The table below lists the formation energy and density of 7 crystals of space group Cmme, which I calculated with PET-OMAD-S in UPET.

```
crystal   formation energy (eV/atom)  density (g/cm³)
YSc2AlN4                     -1.6630             4.76
TaW                          -0.0246            18.24
Al2CuRu                      -0.5009             6.95
YSc2InN4                     -1.4194             5.89
NbW                          -0.0120            13.88
Mg3AsP                       -0.4550             2.66
WMo                          -0.0001            14.96
```

TaW had the highest density in the table (18.24 g/cm³), and Mg3AsP had the lowest density (2.66 g/cm³). Crystals with a higher formation energy mostly had a higher density as well. This did not hold for Mg3AsP compared with YSc2InN4. With a higher formation energy of -0.4550 eV/atom against -1.4194 eV/atom, Mg3AsP still had a lower density, 2.66 g/cm³ against 5.89 g/cm³.